Calculated estimated Vickers hardness, minimum optical phonon frequency and elastic constant C12 of crystals that contain gallium

Below are 13 crystals that contain gallium. The estimated Vickers hardness, minimum optical phonon frequency and elastic constant C12 shown for them are r2SCAN results from GPAW 26.7.0.

<table>
<tr><th>crystal</th><th>estimated Vickers hardness (GPa)</th><th>min. optical phonon at Γ (cm⁻¹)</th><th>C12 (GPa)</th></tr>
<tr><td>Ga2SbAs (P-4m2)</td><td>6</td><td>67</td><td>21.4</td></tr>
<tr><td>Ga2InSb2As (I-4m2)</td><td>5</td><td>43</td><td>21.4</td></tr>
<tr><td>GaInAs2 (P-4m2)</td><td>5</td><td>63</td><td>26.0</td></tr>
<tr><td>Ga2InSb3 (P3m1)</td><td>4</td><td>35</td><td>30.5</td></tr>
<tr><td>AlGaInSb3 (P3m1)</td><td>4</td><td>37</td><td>31.8</td></tr>
<tr><td>AlGa2SbAs2 (P3m1)</td><td>6</td><td>51</td><td>38.8</td></tr>
<tr><td>AlGaInAs3 (P3m1)</td><td>6</td><td>49</td><td>42.3</td></tr>
<tr><td>AlGa2SbP2 (P3m1)</td><td>7</td><td>57</td><td>43.5</td></tr>
<tr><td>GaAlAs2 (R3m)</td><td>7</td><td>71</td><td>45.2</td></tr>
<tr><td>Al3Ga3As5P (P3m1)</td><td>7</td><td>42</td><td>47.1</td></tr>
<tr><td>GaAs (wurtzite)</td><td>7</td><td>60</td><td>47.5</td></tr>
<tr><td>AlGaInP3 (P3m1)</td><td>7</td><td>63</td><td>51.0</td></tr>
<tr><td>GaP (wurtzite)</td><td>8</td><td>80</td><td>58.0</td></tr>
</table>

Now follow one group down the periodic table: AlGaInP3 51.0 GPa, AlGaInAs3 42.3 GPa, AlGaInSb3 31.8 GPa. Only one element changes. The elastic constant C12 falls at each step. Put the estimated Vickers hardness next to the elastic constant C12. Where the estimated Vickers hardness is higher, the elastic constant C12 is mostly higher as well. Not every pair follows this. For Ga2SbAs, the estimated Vickers hardness is 6 GPa, above the 4 GPa of AlGaInSb3. But the elastic constant C12 of Ga2SbAs is 21.4 GPa, which is lower than the 31.8 GPa of AlGaInSb3. Group the crystals. The 4 that contain phosphorus have a mean elastic constant C12 of 49.9 GPa. The remaining ones have a mean of 33.9 GPa.